Here we compare minimum optical phonon frequency and maximum zone-centre phonon frequency without LO shift for 8 crystals that contain tantalum. The values come from calculations with PET-OMAD-S, run in UPET. Unlike the other values, the mean atomic mass is not computed. It is read off the formula.

| crystal | structure | min. optical phonon at Γ (cm⁻¹) | mean atomic mass (u) | max. phonon at Γ, no LO shift (cm⁻¹) |
|---|---|---|---|---|
| Ti4Ta3VC8 | C2/m | 136.0 | 55.1 | 735.9 |
| Ta3Nb5N8 | Pm | 148.5 | 70.0 | 661.6 |
| TaNbSi2 | Amm2 | 114.6 | 82.5 | 414.9 |
| HfTaV2Ge2 | P4mm | 86.3 | 101.1 | 309.1 |
| Ta4WC5 | I4/m | -63.0 | 96.8 | 665.6 |
| TaAl6W | C2/m | 99.4 | 65.8 | 360.1 |
| ScTaB4 | Pmmm | 233.0 | 44.9 | 818.0 |
| TiTa2Al | P4/mmm | 110.9 | 109.2 | 294.1 |

There is a tendency here. Crystals with a higher minimum optical phonon frequency mostly show a lower mean atomic mass. Not every crystal fits. TaNbSi2 has a higher minimum optical phonon frequency than TaAl6W (114.6 cm⁻¹ against 99.4 cm⁻¹), but a higher mean atomic mass (82.5 u against 65.8 u). The same happens with TiTa2Al and Ta4WC5. Here TiTa2Al has a higher minimum optical phonon frequency (110.9 cm⁻¹, compared with -63.0 cm⁻¹ for Ta4WC5). Its mean atomic mass, however, is higher. The values are 109.2 u for TiTa2Al and 96.8 u for Ta4WC5.

In phonon tables, imaginary frequencies are usually listed as negative numbers. That convention is used here too. Any such value means this form of the structure is not stable.